### Calculated volumes per atom of crystals of the Cu3Au type

Values of volumes per atom for 6 crystals of the Cu3Au type are given below. They were calculated with VASP 6.6.1 at the r2SCAN level. The atomic mass column is taken from the formula. It was not calculated.

```
crystal,volume per atom (Å³),mean atomic mass (u)
Al3Cu,14.71,36.1
ZrHg3,21.57,173.2
LaPb3,30.58,190.1
KRh3,16.69,87.0
TiO3,8.09,24.0
ZrH3,7.54,23.6
```

For LaPb3 the volume per atom is 30.58 Å³, the largest value here. For ZrH3 it is 7.54 Å³, the smallest value. Sorted by mean atomic mass, the crystals fall in exactly the same order as sorted by volume per atom.